Calculated maximum gap near the Fermi level and maximum atomic spin moment of point defects in crystals that contain oxygen

Below are the maximum gap near the Fermi level and maximum atomic spin moment of 9 point defects in crystals that contain oxygen. All values were calculated with WC, using SIESTA 5.4.2. The crystal structures had been relaxed with PBEsol beforehand.

| crystal | crystal structure | defect | max. gap near the Fermi level (eV) | max. spin moment of an atom (μB) |
|---|---|---|---|---|
| MnCuO2 | P-1 | Ag-doped, cell of 32 atoms | 0.38 | 3.4 |
| Li2AlFeO4 | Pmn2_1 | O vacancy (site 1 of 3), cell of 31 atoms | 0.54 | 3.8 |
| ZnO | rock salt | Cu-doped, cell of 32 atoms | 0.29 | 0.5 |
| ScAlO3 | R3 | Zr-doped, cell of 40 atoms | 4.37 | 0.3 |
| LuGaO3 | Cm | Ga vacancy (4-fold site), cell of 29 atoms | 2.41 | 0.6 |
| MgZnSi2O6 | R3 | Li-doped, cell of 40 atoms | 4.77 | 0.1 |
| HfTi3O8 | C222 | Ti vacancy (site 1 of 2), cell of 35 atoms | 2.08 | 0.9 |
| Y2O3 | Ia-3 | Y vacancy (site 1 of 2), cell of 39 atoms | 4.06 | 0.4 |
| ZnCdGe2O6 | R3 | Ge vacancy (site 2 of 2), cell of 39 atoms | 1.46 | 0.5 |

The maximum gap near the Fermi level tends to fall as the maximum atomic spin moment rises. Compare the Ti vacancy in HfTi3O8 with Cu-doped ZnO: the maximum atomic spin moment is 0.9 μB and 0.5 μB, so the Ti vacancy in HfTi3O8 has the larger maximum atomic spin moment. The maximum gap near the Fermi level of the Ti vacancy in HfTi3O8 (2.08 eV) is nevertheless larger than that of Cu-doped ZnO (0.29 eV). In the table, the O vacancy in Li2AlFeO4 has the largest maximum atomic spin moment, at 3.8 μB, and Li-doped MgZnSi2O6 has the smallest maximum atomic spin moment, at 0.1 μB.